Volume per atom, formation energy and density of crystals that contain nitrogen

The table below lists the volume per atom, formation energy and density of 9 crystals that contain nitrogen, as calculated with MACE-MPA-0 in MACE 0.3.16. While the other quantities are calculated, the mean atomic mass is fixed by the chemical formula.

```
crystal    structure  volume per atom (Å³)  formation energy (eV/atom)  mean atomic mass (u)  density (g/cm³)
ZnPb2N2       I4/mmm                18.931                        0.47                101.56             8.91
RuWN2         P4/mmm                10.042                        0.34                 78.23            12.94
LuIn2N3         Immm                12.966                       -0.51                 74.44             9.53
Sn3N4           P31c                17.276                        0.24                 58.88             5.66
Nb4VN5        I4/mmm                10.611                       -0.94                 49.26             7.71
ZrNb2V2N5       Imm2                10.441                       -1.10                 44.90             7.14
Ge3N4          Fd-3m                10.293                        0.02                 39.13             6.31
GaAlN2        P4/mmm                 9.087                       -0.60                 31.18             5.70
InB5N6            Cm                 8.176                       -0.74                 21.08             4.28
```

Crystals with a larger volume per atom tend, on the whole, to have a higher mean atomic mass as well. The tendency does not hold for Nb4VN5 and RuWN2. With a volume per atom of 10.611 Å³, Nb4VN5 exceeds RuWN2 (10.042 Å³) in this respect, but its mean atomic mass of 49.26 u is lower than that of RuWN2, which is 78.23 u. Of all entries, the volume per atom is largest for ZnPb2N2 and smallest for InB5N6, the values being 18.931 Å³ and 8.176 Å³ respectively.